Transverse speed of sound and elastic constant C11 of crystals that contain carbon

Below are 14 crystals that contain carbon with their transverse speed of sound and elastic constant C11. All values were calculated in MACE 0.3.16 at the MACE-MPA-0 level. These calculations do not show whether all of these crystals can be made. Some exist only on paper.

| crystal | structure | transverse speed of sound (km/s) | C11 (GPa) |
|---|---|---|---|
| VW2Mo3C6 | P3m1 | 4.2 | 651.55 |
| Nb2VCN2 | P-6m2 | 3.8 | 449.94 |
| Zr2BC | P4/mmm | 4.6 | 388.04 |
| TiTaC | P-3m1 | 2.7 | 377.51 |
| Cr2Fe2C | P4/mmm | 3.9 | 358.02 |
| MgNi3C | Pm-3m | 3.3 | 304.81 |
| Zr2PC | P4/mmm | 4.2 | 290.66 |
| Ti2AsC | R-3m | 3.8 | 289.27 |
| Ta3Nb3As4C2 | P-3m1 | 2.2 | 228.88 |
| SnC | wurtzite | 2.7 | 194.90 |
| GeSn4C3 | P-43m | 2.5 | 134.72 |
| BaCaC2O6 | R-3m | 2.5 | 122.32 |
| Ge2Sn2Pb3C3 | P3m1 | 1.3 | 97.72 |
| GePb3C2 | P3m1 | 1.4 | 76.10 |

The highest transverse speed of sound in the table is that of Zr2BC (4.6 km/s), the lowest that of Ge2Sn2Pb3C3 (1.3 km/s). Where the transverse speed of sound is higher, the elastic constant C11 tends to be higher as well. Compare Zr2PC with Nb2VCN2: Zr2PC has the higher transverse speed of sound (4.2 km/s against 3.8 km/s) but the lower elastic constant C11 (290.66 GPa against 449.94 GPa). The same happens with Ti2AsC against TiTaC. Ti2AsC shows the higher transverse speed of sound, 3.8 km/s to 2.7 km/s, while its elastic constant C11 of 289.27 GPa is lower than the 377.51 GPa of TiTaC. The 3 crystals that contain germanium have a mean transverse speed of sound of 1.7 km/s, the others one of 3.4 km/s.